# Calculated density of states near the Fermi level, change in volume per atom and distance to the site's neighbours of point defects in crystals that contain antimony

For 15 point defects in crystals that contain antimony, the density of states near the Fermi level, change in volume per atom and distance to the site's neighbours given here were calculated with PBEsol, using the unnamed plane-wave code.

```
crystal       crystal structure                      defect  DOS within 0.4 eV of the Fermi level (states/eV per atom)  change in volume (%)  mean distance to neighbours (Å)
GaInSb2                      Cm  Pb-doped, cell of 32 atoms                                                      0.401                  1.87                           3.1442
Mg6CuSb                    Amm2                    16.7% Cd                                                      0.335                 −3.05                           3.0748
Ti2SbP                 P6_3/mmc                      25% Cd                                                      0.579                  0.52                           2.9662
Hf2AgSb3                  P-4m2  Nb-doped, cell of 24 atoms                                                      0.498                 −1.04                           2.9223
Sr2Ti2Sb2OF2             I4/mmm  Sn-doped, cell of 36 atoms                                                      0.344                  0.29                           2.8795
Sb                         R-3m                    1.85% Au                                                      0.306                 −2.16                           2.8650
In3Sb2P                    P3m1  Sn-doped, cell of 24 atoms                                                      0.128                  1.01                           2.8304
AuSnSb                    P2_13  Se-doped, cell of 24 atoms                                                      0.372                 −0.68                           2.7256
Zn2Ni2SbAs                 P4mm  Ga-doped, cell of 24 atoms                                                      0.374                 −0.37                           2.6584
MnRu2Sb                 Heusler  Co-doped, cell of 32 atoms                                                      0.650                 −0.42                           2.6508
MnCuSb                    I-4m2  Cd-doped, cell of 24 atoms                                                      0.419                 −0.75                           2.6019
Ga2SbAs                     R3m  Sn-doped, cell of 32 atoms                                                      0.093                 −0.21                           2.5758
FeSb3                      Im-3  Bi-doped, cell of 32 atoms                                                      0.740                  0.56                           2.5744
V2SbTeS                  P2_1/m                      25% Fe                                                      0.676                  1.74                           2.5135
Sc5InSbN5                  P3m1  Mg-doped, cell of 36 atoms                                                      0.166                  0.12                           2.1080
```

Of all entries, the density of states near the Fermi level is highest for Bi-doped FeSb3 and lowest for Sn-doped Ga2SbAs, the values being 0.740 states/eV per atom and 0.093 states/eV per atom respectively. Comparing the change in volume per atom with the density of states near the Fermi level across the table reveals no evident trend. Averaged over the 3 crystals that contain indium, the density of states near the Fermi level is 0.232 states/eV per atom. For the others it is 0.449 states/eV per atom.